**Calculated formation energy and elastic constant C13 of crystals that contain silicon**

In a series of unnamed-code calculations with r2SCAN, the formation energy and elastic constant C13 were determined for 12 crystals that contain silicon, and the table summarizes the outcome.

| crystal | structure | formation energy (eV/atom) | C13 (GPa) |
|---|---|---|---|
| SiO2 | P3_121 | -3.0215 | 11.89 |
| MgSiO3 | R3c | -2.8515 | 118.31 |
| Zn2SiSnO6 | R3 | -2.0102 | 141.35 |
| MoSi2 | I4/mmm | -0.4717 | 92.94 |
| BaAlSi | P-6m2 | -0.4703 | 21.57 |
| CoRuSi4 | P4/mmm | -0.3455 | 178.56 |
| VSiGe | P4/nmm | -0.2194 | 81.45 |
| Pd2SiGe | P4/mmm | -0.2172 | 102.22 |
| Cu2HgSiTe4 | I-42m | -0.1504 | 44.23 |
| TiMoSi | P3m1 | -0.0454 | 147.76 |
| Si2SnC | P31m | 0.3417 | 47.27 |
| SiPb | NiAs type | 0.6102 | 46.63 |

Comparing the formation energy with the elastic constant C13, we find no consistent pattern in these data. A close match in formation energy between MoSi2 and BaAlSi, -0.4717 eV/atom compared with -0.4703 eV/atom, does not carry over to the elastic constant C13, which is 92.94 GPa for the former and 21.57 GPa for the latter. The mean formation energy amounts to -2.6277 eV/atom among the 3 crystals that contain oxygen and to -0.1076 eV/atom among the remaining ones.